The table below covers 6 films that contain oxygen and gives the electron affinity, ionisation energy and minimum direct gap of each. HSE06+D3(BJ) calculations in VASP supply every value. We take the crystal structures from relaxations carried out with PBEsol.

| crystal | crystal structure | film | electron affinity (eV) | ionisation energy (eV) | minimum direct gap (eV) |
|---|---|---|---|---|---|
| SiO2(0001) | P3_121 | 12.7 Å | 4.04 | 9.6 | 5.6 |
| Bi2SO2(101) | I4/mmm | 10.9 Å | 2.79 | 5.2 | 2.4 |
| Bi2SeO2(101) | I4/mmm | 3.7 Å | 3.18 | 5.6 | 2.8 |
| Ga3InO6(100) | – | 12 Å, In at the surface | 3.99 | 7.7 | 3.7 |
| SrCaO2(11-20) | P-6m2 | 5.1 Å | 1.44 | 3.2 | 1.8 |
| SnO2(001) | – | 8 Å, O at the surface | 6.29 | 8.4 | 2.1 |

Crystals with a larger electron affinity mostly have a higher ionisation energy as well. SnO2(001) and SiO2(0001) run against this tendency: SnO2(001) has the larger electron affinity (6.29 eV against 4.04 eV), yet its ionisation energy is lower (8.4 eV against 9.6 eV). The ionisation energy ranges from 3.2 eV for SrCaO2(11-20) to 9.6 eV for SiO2(0001).